The table holds the volume per atom, minimum optical phonon frequency, band gap and formation energy of 10 crystals of space group C2/m that contain oxygen. All values are my own calculations with PBE, run in the unnamed plane-wave code.

| crystal | volume per atom (Å³) | min. optical phonon at Γ (cm⁻¹) | band gap (eV) | formation energy (eV/atom) |
|---|---|---|---|---|
| InAgO | 20.5 | −44.4 | 0.00 | −0.3200 |
| InCuO | 18.2 | −58.5 | 0.00 | −0.4325 |
| LiInO | 16.9 | −174.3 | 0.00 | −1.0579 |
| In2O3 | 14.4 | 60.8 | 0.75 | −1.4685 |
| HfSn3O8 | 12.7 | 91.6 | 1.70 | −2.0539 |
| MgGeO3 | 11.3 | 102.8 | 2.71 | −2.1106 |
| HfW3O8 | 11.7 | −356.6 | 0.00 | −2.1275 |
| MgSiO3 | 10.4 | 141.8 | 4.47 | −2.7504 |
| TiO2 | 12.2 | 116.2 | 2.76 | −3.0555 |
| ZrHfO4 | 14.5 | 67.6 | 4.11 | −3.4392 |

Where the volume per atom is larger, the formation energy tends to be higher too, with some exceptions. An exception I find is ZrHfO4, whose volume per atom (14.5 Å³) is larger than that of MgGeO3 (11.3 Å³) while its formation energy (−3.4392 eV/atom) is lower than that of MgGeO3 (−2.1106 eV/atom). The volume per atom hardly differs between In2O3 (14.4 Å³) and ZrHfO4 (14.5 Å³), while the formation energy does, −1.4685 eV/atom against −3.4392 eV/atom. InAgO has the largest volume per atom in the table, 20.5 Å³, and MgSiO3 the smallest, 10.4 Å³. A negative value in this table of phonon frequencies stands for an imaginary frequency. I take that to mean the structure is not stable in this form.